Below, 8 crystals that contain cadmium are listed together with their longitudinal speed of sound, formation energy and elastic constant C44. All values were obtained from calculations with PET-OMAD-S in UPET 0.3.1.

```
crystal,structure,longitudinal speed of sound (km/s),formation energy (eV/atom),C44 (GPa)
MgCd3SeS3,R3m,4.177,-0.80,14
Zn3CdSeS3,P3m1,4.650,-0.71,22
CdBi2S4,I-42d,3.543,-0.41,18
InCdAsS,R3m,4.008,-0.40,17
Cd2Sn2TeSe3,P4/mmm,3.579,-0.39,15
AlGaCdTe4,I-4,3.078,-0.36,25
Li2CdGe2Sn,R3m,3.746,-0.21,20
CdSnBiAs,R3m,2.857,0.01,6
```

Crystals with a higher formation energy tend to have a lower longitudinal speed of sound. One departure is seen for Li2CdGe2Sn, whose formation energy of -0.21 eV/atom is higher than the -0.41 eV/atom of CdBi2S4, while its longitudinal speed of sound of 3.746 km/s is higher than the 3.543 km/s of CdBi2S4.